**Crystals of space group P4/mmm that contain iridium: minimum optical phonon frequency, Poisson's ratio, bulk modulus and elastic constant C33**

Each row is one of 8 crystals of space group P4/mmm that contain iridium. The columns give minimum optical phonon frequency, Poisson's ratio, bulk modulus and elastic constant C33. Every value was calculated with MACE-MPA-0, using MACE 0.3.16.

| crystal | min. optical phonon at Γ (cm⁻¹) | Poisson's ratio | bulk modulus (GPa) | C33 (GPa) |
|---|---|---|---|---|
| TaIr2W | 68.13 | 0.297 | 316.60 | 515.7 |
| TiTaIr2 | 66.16 | 0.344 | 267.32 | 423.2 |
| AlInIr6 | 67.91 | 0.327 | 265.39 | 352.4 |
| AlGaIr2 | 88.40 | 0.357 | 254.79 | 329.1 |
| Ni3IrSi8 | 71.31 | 0.376 | 169.13 | 226.2 |
| Hf2NiIr | 46.12 | 0.415 | 160.22 | 188.8 |
| Ti2CuIr | 92.25 | 0.409 | 154.29 | 150.4 |
| NiIrSn4 | 70.28 | 0.359 | 88.70 | 140.8 |

At the top of the Poisson's ratio range is Hf2NiIr, with 0.415. At the bottom is TaIr2W, with 0.297. The bulk modulus and the Poisson's ratio tend to move in opposite directions. Crystals with a higher bulk modulus mostly have a lower Poisson's ratio. Compare Hf2NiIr with NiIrSn4. The bulk modulus of Hf2NiIr is higher, at 160.22 GPa against 88.70 GPa. The Poisson's ratio of Hf2NiIr is higher, at 0.415 against 0.359. This breaks the trend. A mean Poisson's ratio of 0.383 holds for the 3 crystals that contain nickel. The remaining ones average 0.347.